Mean nearest-neighbour distance and band gap for a set of films that contain gallium

We report here the mean nearest-neighbour distance and band gap of 9 films that contain gallium, each calculated with r2SCAN in GPAW 26.7.0.

```
crystal            crystal structure    film  mean nearest-neighbour distance (Å)  band gap (eV)
LuGa3(111)                Cu3Au type   9.6 Å                                 2.88          0.000
Ga2Te5(100)                     I4/m   3.9 Å                                 2.67          0.000
GaIn2Sb2As(11-20)               P3m1   4.4 Å                                 2.61          1.461
GaFe(110)                  CsCl type  10.2 Å                                 2.55          0.000
AlGa2Sb2As(11-20)               P3m1   4.2 Å                                 2.51          1.687
AlGa2SbAs2(100)                I-4m2   8.2 Å                                 2.48          1.065
GaAs(0001)                      R-3m  20.0 Å                                 2.47          0.000
Ga3AlAs4(11-20)                 P3m1   8.0 Å                                 2.43          1.780
AlGaS3(010)                       Cc   6.4 Å                                 2.24          2.567
```

The mean nearest-neighbour distance ranges from 2.24 Å for AlGaS3(010) to 2.88 Å for LuGa3(111). There is a clear tendency for the band gap to be smaller in crystals whose mean nearest-neighbour distance is larger. One departure from this trend involves GaIn2Sb2As(11-20) and GaAs(0001): although the mean nearest-neighbour distance of GaIn2Sb2As(11-20) is larger (2.61 Å versus 2.47 Å), its band gap, 1.461 eV, is larger than that of GaAs(0001), 0.000 eV. AlGa2SbAs2(100) and GaAs(0001) have nearly the same mean nearest-neighbour distance (2.48 Å and 2.47 Å) but clearly different band gaps (1.065 eV and 0.000 eV).